Computed values for point defects in crystals that contain silicon: defect formation energy and maximum shift of a host atom

For 9 point defects in crystals that contain silicon, we collect here the defect formation energy and maximum shift of a host atom as calculated with MACE-MPA-0 using MACE.

| crystal | crystal structure | defect | defect formation energy (eV) | max. shift of a host atom (Å) |
|---|---|---|---|---|
| Pt2MoSi3 | Pmc2_1 | Pt vacancy (5-fold site), cell of 23 atoms | 2.129 | 0.19 |
| SiGe2Sn | Pmn2_1 | Ge-on-Si antisite, cell of 32 atoms | −0.132 | 0.06 |
| RuWSi | P-62m | W-on-Si antisite (3-fold site), cell of 27 atoms | 2.650 | 0.10 |
| SiGe2SnO8 | C2/m | O vacancy (next to 2 Ge and 1 Si), cell of 35 atoms | 3.899 | 0.39 |
| SiGe3O8 | Immm | O vacancy (site 3 of 3), cell of 35 atoms | 4.577 | 0.10 |
| Si2GeO6 | C2 | Si vacancy, cell of 35 atoms | 15.491 | 0.56 |
| Ni3PtSi4 | Pm | C interstitial, cell of 33 atoms | 2.359 | 0.20 |
| Si2Ge3Sn | P3m1 | Si-on-Ge antisite (next to 1 Si and 3 Sn), cell of 24 atoms | 0.048 | 0.07 |
| NbWSi4 | Cmmm | Si vacancy (next to 3 Nb, 5 Si and 2 W), cell of 35 atoms | 1.979 | 0.09 |

The defect formation energy and the maximum shift of a host atom tend to rise together, with a higher defect formation energy generally accompanied by a larger maximum shift of a host atom. Still, there are departures from the trend, such as the O vacancy in SiGe3O8 and the C interstitial in Ni3PtSi4. Here the O vacancy in SiGe3O8 has the higher defect formation energy, at 4.577 eV against 2.359 eV, while its maximum shift of a host atom is smaller, at 0.10 Å against 0.20 Å. Each defect is treated as neutral, and its energy is for atoms exchanged with the pure elements.